The table below lists the calculated distance to the site's neighbours and change in volume per atom of 9 molybdenum-doped crystals, obtained with r2SCAN in the unnamed plane-wave code.

| crystal | crystal structure | defect | mean distance to neighbours (Å) | change in volume (%) |
|---|---|---|---|---|
| HfAl3 | I4/mmm | Mo-doped, cell of 40 atoms | 2.83 | -1.26 |
| Nb4Al3 | P6/mmm | Mo-doped, cell of 28 atoms | 3.04 | -0.76 |
| Nb3Ru | P4/mmm | Mo-doped, cell of 32 atoms | 2.76 | -0.39 |
| ThWB4 | Cmmm | Mo-doped, cell of 24 atoms | 2.45 | 0.01 |
| ZnTe | zinc blende | Mo-doped, cell of 32 atoms | 2.65 | 0.31 |
| Al3Ir | P6_3/mmc | Mo-doped, cell of 48 atoms | 2.74 | 0.44 |
| Cu2ZnSnS4 | I-4 | Mo-doped, cell of 32 atoms | 2.31 | 0.70 |
| FeNi3 | Cu3Au type | Mo-doped, cell of 32 atoms | 2.51 | 0.95 |
| CoSi2 | fluorite | Mo-doped, cell of 24 atoms | 2.52 | 2.98 |

- As a rule, though not without exceptions, a larger distance to the site's neighbours goes with a smaller change in volume per atom in this table.
- Against the tendency, Mo-doped Al3Ir combines a larger distance to the site's neighbours than Mo-doped ThWB4 (2.74 Å against 2.45 Å) with a change in volume per atom that is larger (0.44 % against 0.01 %).
- Turning to Mo-doped CoSi2 and Mo-doped Cu2ZnSnS4, we meet another exception. The distance to the site's neighbours is larger for Mo-doped CoSi2 (2.52 Å) than for Mo-doped Cu2ZnSnS4 (2.31 Å), yet the change in volume per atom of Mo-doped CoSi2 is larger, at 2.98 % compared with 0.70 % for Mo-doped Cu2ZnSnS4.
- For Mo-doped FeNi3 the distance to the site's neighbours is 2.51 Å, for Mo-doped CoSi2 it is 2.52 Å, nearly equal. Their change in volume per atom, however, is 0.95 % and 2.98 % respectively.